Below are calculated values of density and volume per atom for 7 crystals that contain indium. The calculations used PET-MAD-S 1.6+D3(BJ) in UPET 0.3.1.

| crystal | density (g/cm³) | volume per atom (Å³) |
|---|---|---|
| GaInN2 (R-3m) | 8.1 | 10.87 |
| GaIn5N6 (P31m) | 6.9 | 14.64 |
| Y2ScInN4 (R3m) | 6.2 | 13.14 |
| GaInSbP (Pmm2) | 5.3 | 26.59 |
| Cs2InAgCl6 (Fm-3m) | 4.1 | 28.55 |
| AlGa2InP4 (Cm) | 3.9 | 21.33 |
| Al2InP3 (P3m1) | 3.3 | 21.87 |

Crystals with a higher density mostly have a smaller volume per atom. The tendency has exceptions. GaInSbP and AlGa2InP4 do not fit the tendency. The density is 5.3 g/cm³ for GaInSbP and 3.9 g/cm³ for AlGa2InP4. The volume per atom is 26.59 Å³ for GaInSbP and 21.33 Å³ for AlGa2InP4, so the volume per atom of GaInSbP is larger. GaInSbP has the larger volume per atom, yet it is denser than AlGa2InP4. Its atoms are heavier on average, 84 u against 51 u. Density is mean atomic mass over volume per atom, so this accounts for the difference. Averaged over the 3 crystals that contain nitrogen, the density is 7.1 g/cm³. Averaged over all others, it is 4.1 g/cm³. GaInN2 has the highest density in the table, at 8.1 g/cm³. Al2InP3 has the lowest, at 3.3 g/cm³.